For 12 films that contain tungsten, work function, density of states near the Fermi level, mean nearest-neighbour distance and surface energy were calculated with PBEsol using the unnamed code. The results are given below.

| crystal | crystal structure | film | work function (eV) | DOS within 0.2 eV of the Fermi level (states/eV per atom) | mean nearest-neighbour distance (Å) | surface energy (J/m²) |
|---|---|---|---|---|---|---|
| TiWO4(100) | Pmma | 5.9 Å | 3.993 | 0.18 | 1.86 | 1.07 |
| TaWC(11-20) | P3m1 | 4.6 Å | 3.883 | 0.83 | 2.07 | 3.74 |
| TiTaWC3(11-20) | P3m1 | 4.6 Å | 4.267 | 0.59 | 2.09 | 3.54 |
| CoW(11-20) | WC type | 8.1 Å | 4.289 | 1.15 | 2.46 | 3.02 |
| VW2Si6(010) | C2/m | 6.7 Å | 4.349 | 0.88 | 2.52 | 2.50 |
| WSi2(110) | I4/mmm | 11.3 Å | 4.376 | 0.47 | 2.53 | 2.56 |
| W2MoSi4Ge2(100) | Fmm2 | 4.6 Å | 4.721 | 0.62 | 2.54 | 2.16 |
| W3Si4Ge2(010) | C2/m | 9.2 Å | 4.523 | 0.53 | 2.54 | 2.30 |
| Ti5Ru4W(110) | P4/mmm | 8.6 Å | 4.656 | 0.92 | 2.58 | 2.86 |
| Ta3WMo2(010) | Amm2 | 9.6 Å | 4.030 | 1.06 | 2.61 | 3.63 |
| TaWMo3(010) | Cm | 8.9 Å | 4.698 | 0.78 | 2.65 | 3.19 |
| WGeSn(100) | C2/m | 17.3 Å | 4.432 | 0.59 | 2.73 | 1.30 |

In general, where the work function is larger, the mean nearest-neighbour distance is larger too. The tendency does not hold for WSi2(110) compared with Ta3WMo2(010). Although the work function of WSi2(110) is larger (4.376 eV against 4.030 eV), its mean nearest-neighbour distance, 2.53 Å, is smaller than the 2.61 Å of Ta3WMo2(010).